The formation energy, minimum direct gap and volume per atom of crystals that contain oxygen

We calculated the formation energy, minimum direct gap and volume per atom for 12 crystals that contain oxygen with PBE in VASP 6.6.1, and the results are listed below. Unlike the other columns, the mean atomic mass is not calculated from the crystal structure but from the formula alone.

```
crystal	formation energy (eV/atom)	minimum direct gap (eV)	volume per atom (Å³)	mean atomic mass (u)
Rb3K3Au2O2 (P-4m2)	-0.719	0.2	32.83	80
BaZrHfPbO6 (P4mm)	-2.924	3.5	14.81	71
KLaHf2O6 (Pmm2)	-3.311	3.8	14.11	63
Zr2SnPbO6 (Pmm2)	-2.474	1.9	14.90	60
Zr2HfTiO8 (C222)	-3.370	3.0	13.75	45
YAlO3 (R-3c)	-3.309	5.1	10.36	33
Zn2SiO4 (I4/mmm)	-1.566	2.2	9.55	32
Li4NbSbO6 (C2)	-2.059	2.4	10.87	28
ZrC2O6 (C222)	-1.615	3.0	12.66	23
TiSi3O8 (P3m1)	-2.840	4.3	19.01	22
Li8SiGeO8 (Amm2)	-2.201	4.5	9.54	16
LiO (P6_3/mmc)	-1.444	2.0	8.29	11
```

Of all the crystals in the table, Rb3K3Au2O2 has the largest volume per atom, 32.83 Å³, and LiO has the smallest, 8.29 Å³. Crystals with a larger volume per atom mostly have a higher mean atomic mass as well. The trend is not followed by TiSi3O8 and Zr2HfTiO8. The volume per atom of TiSi3O8 is larger (19.01 Å³, against 13.75 Å³ for Zr2HfTiO8), while the mean atomic mass of TiSi3O8, at 22 u, is lower than the 45 u of Zr2HfTiO8. If you take only the 3 crystals that contain lithium, their volume per atom averages 9.57 Å³, compared with 15.78 Å³ for the rest.

One caution: these calculations can't show whether every crystal here can be made. Some are only known on paper.